## Computed mean nearest-neighbour distance and Fermi velocity, crystals that contain beryllium

The table lists mean nearest-neighbour distance and Fermi velocity for 9 crystals that contain beryllium, calculated with PBEsol in GPAW. Only the mean atomic mass is not computed here. It is derived from the formula.

```
crystal            mean nearest-neighbour distance (Å)  mean Fermi velocity (×10⁵ m/s)  mean atomic mass (u)
BeCo2Ge (Heusler)                                2.358                             2.9                  49.9
BeFeNiSi (F-43m)                                 2.323                             2.9                  37.9
TiBeCo2 (Heusler)                                2.395                             3.2                  43.7
BeSnS2 (P-4m2)                                   2.285                             3.7                  48.0
BeGaCo2 (Heusler)                                2.368                             3.9                  49.2
Be2CoNi (Heusler)                                2.233                             4.9                  33.9
BeGeSb2 (P3m1)                                   2.487                             4.9                  81.3
LiBeCuIr (F-43m)                                 2.402                             8.7                  67.9
BeAu (CsCl type)                                 2.546                            13.3                 103.0
```

In most cases a higher mean atomic mass comes with a larger mean nearest-neighbour distance. Not every pair follows this. For BeCo2Ge the mean atomic mass is 49.9 u, for TiBeCo2 it is 43.7 u, yet the mean nearest-neighbour distance of BeCo2Ge, at 2.358 Å, is smaller than the 2.395 Å of TiBeCo2. The mean nearest-neighbour distance spans 2.233 Å (Be2CoNi) to 2.546 Å (BeAu).